Calculations with optB86b-vdW in VASP provided the minimum direct gaps of the 9 crystals of two elements listed here. The crystal structures were relaxed beforehand with PBE. Unlike the other columns, the mean atomic mass requires no calculation beyond the formula.

| crystal | minimum direct gap (eV) | mean atomic mass (u) |
|---|---|---|
| Bi2Se3 (Pnma) | 0.9 | 131.0 |
| RbO (Immm) | 1.8 | 50.7 |
| ZnS (P6_3mc) | 2.0 | 48.7 |
| HfSe2 (P2_1/c) | 0.9 | 112.1 |
| TiO2 (rutile) | 1.8 | 26.6 |
| KI (CsCl type) | 3.6 | 83.0 |
| HfS2 (P2_1/c) | 1.2 | 80.9 |
| CdS (P6_3mc) | 0.9 | 72.2 |
| Si5Ge (P3m1) | 0.7 | 35.5 |

Among these crystals, the minimum direct gap is largest for KI, at 3.6 eV, and smallest for Si5Ge, at 0.7 eV. Within this set, knowing the minimum direct gap of a crystal says little about its mean atomic mass.